# Defect formation energy and outward shift of the neighbours of point defects in crystals that contain silicon

This report covers 18 point defects in crystals that contain silicon. Their defect formation energy and outward shift of the neighbours were obtained from MACE-MPA-0 calculations carried out with MACE.

```
crystal     crystal structure                                                               defect  defect formation energy (eV)  mean outward shift of neighbours (Å)
SiPbC2                   P3m1                           Si vacancy (site 1 of 2), cell of 31 atoms                          5.43                                 0.339
Mg2SiGeN4                  Pc                                  Mg-on-Ge antisite, cell of 32 atoms                          2.45                                 0.154
Si5Ge5Sn4                  Cm                    Sn-on-Ge antisite (site 3 of 5), cell of 28 atoms                          0.09                                 0.124
Ti2Si3Ge                 C222                    Ge-on-Ti antisite (site 1 of 3), cell of 24 atoms                          3.36                                 0.099
Ti4ZnSiC2               P-6m2                           Ti vacancy (site 1 of 2), cell of 31 atoms                          4.46                                 0.059
SiGe3                   P-4m2                                  Ge-on-Si antisite, cell of 32 atoms                          0.01                                 0.052
W2Si3Ge                  Amm2           Si-on-W antisite (next to 2 Ge and 8 Si), cell of 36 atoms                          3.73                                 0.052
Si2Ge3C3                 P3m1                    Ge-on-Si antisite (site 1 of 2), cell of 32 atoms                          0.38                                 0.011
LaFeSi                 P4/nmm                                         Fe vacancy, cell of 23 atoms                          1.15                                 0.000
Cr3Si                   Pm-3n                                         Cr vacancy, cell of 31 atoms                          1.62                                -0.007
La2MnFeSi2              P-4m2                                         Mn vacancy, cell of 23 atoms                          0.75                                -0.059
CoNiSi4                P4/mmm  Co vacancy, −2% biaxial strain in the (001) plane, cell of 23 atoms                          2.80                                -0.066
NiPt3Si4                 I4mm                           Pt vacancy (6-fold site), cell of 31 atoms                          2.00                                -0.071
Si5Ge7                     Cm                           Ge vacancy (site 2 of 7), cell of 23 atoms                          2.45                                -0.226
Sc2ZnSiO6              P2_1/c                                  Si-on-Zn antisite, cell of 40 atoms                          0.30                                -0.254
HfSiO4                  F-43m                                  Si-on-Hf antisite, cell of 24 atoms                          2.77                                -0.264
Si11Ge                     C2                           Si vacancy (site 1 of 6), cell of 35 atoms                          2.42                                -0.287
Si5Sn                    P3m1                           Sn vacancy (site 1 of 2), cell of 35 atoms                          1.08                                -0.565
```

For this set of crystals there is no obvious connection between the defect formation energy and the outward shift of the neighbours. For the Mg-on-Ge antisite in Mg2SiGeN4 the defect formation energy is 2.45 eV, for the Si vacancy in Si11Ge it is 2.42 eV, almost the same. Their outward shift of the neighbours, on the other hand, is 0.154 Å and -0.287 Å.

We treat the defects as neutral, and the defect energies assume that atoms are exchanged with the pure elements.